# Results for point defects in crystals that contain antimony: outward shift of the neighbours and maximum shift of a host atom

Below you will find outward shift of the neighbours and maximum shift of a host atom of 9 point defects in crystals that contain antimony. The numbers come from r2SCAN calculations run in VASP.

```
crystal,crystal structure,defect,mean outward shift of neighbours (Å),max. shift of a host atom (Å)
AlGaInSb3,P3m1,"In vacancy, cell of 23 atoms",-0.36,0.41
AlGa2InSb4,R3m,"Ga vacancy (site 2 of 2), cell of 31 atoms",-0.21,0.32
GeSb2Te4,R-3m,"Sb vacancy, cell of 27 atoms",-0.15,0.28
SbTeCl,–,"Sb vacancy, sheet, cell of 35 atoms",-0.12,0.93
Ru3Sb,Cu3Au type,"Ru-on-Sb antisite, cell of 32 atoms",-0.09,0.09
TaFeSb,half-Heusler,"Fe vacancy, cell of 23 atoms",-0.06,0.11
NiCuSb2,P-3m1,"Sb vacancy, cell of 35 atoms",0.13,0.18
In6Sb5As,P3m1,"Sb-on-In antisite (site 6 of 6), cell of 36 atoms",0.13,0.18
Al3Ga3SbAs5,Cm,"Sb-on-Al antisite (site 2 of 3), cell of 24 atoms",0.25,0.95
```

Knowing the outward shift of the neighbours of a crystal here tells you little about its maximum shift of a host atom.